What follows is a table of band gaps for 7 crystals of space group R-3m that contain oxygen, computed with PBE in Elk 10.4.9. For the structures themselves, a prior relaxation with r2SCAN was used. Mean atomic masses are taken from the formulas rather than calculated.

```
crystal  band gap (eV)  mean atomic mass (u)
InAgO2             0.3                    64
CuRhO2             0.7                    50
KBiO2              0.9                    70
Cs2O               1.0                    94
LuAgO2             2.1                    79
ScAgO2             2.2                    46
LaAgO2             3.0                    70
```

- For InAgO2 the band gap is 0.3 eV, the smallest in the set, whereas LaAgO2 reaches 3.0 eV, the largest.
- There's no obvious connection between mean atomic mass and band gap in these numbers.
- For the 4 entries that contain silver, the mean band gap comes to 1.9 eV. The remaining crystals average 0.9 eV.